Films with (100) faces: work function and density of states near the Fermi level

Unnamed-code calculations at the r2SCAN level were carried out for 9 films with (100) faces, and the resulting work function and density of states near the Fermi level are tabulated below. All crystal structures had first been relaxed with PBEsol before the values were calculated.

| crystal | crystal structure | film | work function (eV) | DOS within 0.2 eV of the Fermi level (states/eV per atom) |
|---|---|---|---|---|
| HfNiSi2(100) | Pmn2_1 | 7.7 Å | 4.152 | 0.3 |
| PtSnTe4(100) | C2/m | 21.9 Å | 4.617 | 0.3 |
| Cu2AgSn(100) | Pmn2_1 | 6.7 Å | 4.614 | 0.4 |
| Co3Pd2PtO6(100) | C2/m | 9.8 Å | 4.939 | 0.4 |
| NiPdSiGe(100) | Pmn2_1 | 6.9 Å | 4.626 | 0.4 |
| CaSb2(100) | Cmcm | 6.8 Å | 3.761 | 0.5 |
| Co3B(100) | Pnma | 7.6 Å | 4.505 | 0.8 |
| TiTaSi4(100) | Amm2 | 3.5 Å | 4.726 | 0.9 |
| Nb5V2(100) | C2/m | 13.9 Å | 3.826 | 1.2 |

Of all entries, the work function is largest for Co3Pd2PtO6(100) (4.939 eV) and smallest for CaSb2(100) (3.761 eV). No clear relation between the work function and the density of states near the Fermi level is apparent in this table.